# Computed elastic constant C44 and Young's modulus for a set of crystals of three elements

Listed below are the elastic constant C44 and Young's modulus of 12 crystals of three elements, as calculated using PET-OMat-S and the UPET code.

```
crystal     structure  C44 (GPa)  Young's modulus (GPa)
K3NbSe4           R3c          8                  19.77
InAgSe2          P3m1         11                  32.15
Pd3Ru2Si10     I4/mmm         11                  33.96
Zn5Te4Se          R3m         18                  54.28
Ru6SiGe        P4/mmm         27                 109.58
MnCoNi2         F-43m        128                 127.34
TiV3Mn8         P-4m2         72                 162.38
MgTaPt2        P4/mmm        104                 204.91
Co6Cu5Ru3        P3m1         65                 212.74
TaCo2Ru        P4/mmm        158                 303.87
Sc5Ga2N7         R-3m        112                 311.07
TaMoB4          P-6m2        220                 492.56
```

In general, a higher Young's modulus is accompanied by a higher elastic constant C44. An exception is Co6Cu5Ru3: its Young's modulus (212.74 GPa) is higher than that of MnCoNi2 (127.34 GPa), yet its elastic constant C44 (65 GPa) is lower than that of MnCoNi2 (128 GPa).